I calculated the distance to the site's neighbours and density of states near the Fermi level of 6 point defects in crystals that contain selenium with PBE in VASP 6.6.1, and the table below lists the results.

```
crystal    crystal structure                      defect  mean distance to neighbours (Å)  DOS within 0.4 eV of the Fermi level (states/eV per atom)
NbSe2                      –             12.5% As, sheet                             2.62                                                      0.818
PdSe2                   Pa-3  Te-doped, cell of 24 atoms                             2.67                                                      0.576
CuSe2                   Pnnm                       25% S                             2.42                                                      0.482
Mn2ZnSe4            I4_1/amd  Cu-doped, cell of 28 atoms                             2.42                                                      0.457
Pd2Te2SeS                 Pm   P-doped, cell of 24 atoms                             2.52                                                      0.419
Cd3Se2S                P-3m1  Ga-doped, cell of 24 atoms                             2.76                                                      0.101
```

There is no clear tendency linking the distance to the site's neighbours to the density of states near the Fermi level among these crystals.